Calculations with PBEsol, performed in FLEUR MaX-R8.1, provide the band gaps of the 8 crystals that contain calcium gathered in the following table. The mean atomic mass listed in the table follows from the formula alone and was not computed.

```
crystal             mean atomic mass (u)  band gap (eV)
Ca2SbI (P3m1)                       82.2          1.560
CaBr2 (rutile)                      66.6          4.356
CaZn2 (P6/mmm)                      56.9          0.000
Ca2ZrHfO6 (P4/mmm)                  44.6          3.415
BaCa2F6 (P-3m1)                     36.8          6.703
Ca2Si (P6_3/mmc)                    36.1          0.000
Ca2TiSnO6 (Fm-3m)                   34.3          3.247
CaTiO3 (I4/mcm)                     27.2          2.357
```

For these crystals, the band gap and the mean atomic mass appear to vary independently of one another.